# Volume per atom and band gap of crystals of space group P4mm that contain oxygen, calculated values

The following table gives the volume per atom and band gap for 7 crystals of space group P4mm that contain oxygen. These values come from PBEsol calculations carried out in Quantum ESPRESSO 7.5.

```
crystal     volume per atom (Å³)  band gap (eV)
AgBiO2                    14.922           0.00
ZrNbPb2O6                 13.873           0.00
CrMoO6                    13.509           0.00
BaSrHfTiO6                13.194           1.88
KNbO3                     12.791           1.56
LiNbO3                    12.430           1.82
NaNbO3                    12.377           1.71
```

Along the series LiNbO3 1.82 eV, NaNbO3 1.71 eV, KNbO3 1.56 eV, each step down the group lowers the band gap. The band gap mostly decreases as the volume per atom increases. Compared with NaNbO3, BaSrHfTiO6 has a larger volume per atom (13.194 Å³ against 12.377 Å³) but a larger band gap (1.88 eV against 1.71 eV), contrary to the trend.